Using VASP at the r2SCAN level, we computed the formation energy and minimum direct gap of 6 crystals of space group Cm that contain nitrogen. The table collects these results.

| crystal | formation energy (eV/atom) | minimum direct gap (eV) |
|---|---|---|
| LuScIn2N4 | -1.0243 | 1.720 |
| Y3Sc2Al3N8 | -1.6983 | 1.754 |
| Sc3Al2InN6 | -1.4728 | 2.689 |
| Y3Sc2In3N8 | -1.2643 | 1.637 |
| AlIn2BN4 | -0.3994 | 1.023 |
| Y3Sc2Ga3N8 | -1.3475 | 1.837 |

Of the crystals in the table, Sc3Al2InN6 has the largest minimum direct gap, 2.689 eV, and AlIn2BN4 has the smallest, 1.023 eV. Crystals with a larger minimum direct gap mostly have a lower formation energy, although this is a tendency rather than a strict rule. A counterexample is found in LuScIn2N4 and Y3Sc2In3N8: 1.720 eV against 1.637 eV in minimum direct gap, so LuScIn2N4 has the larger minimum direct gap, but -1.0243 eV/atom against -1.2643 eV/atom in formation energy, so its formation energy is higher.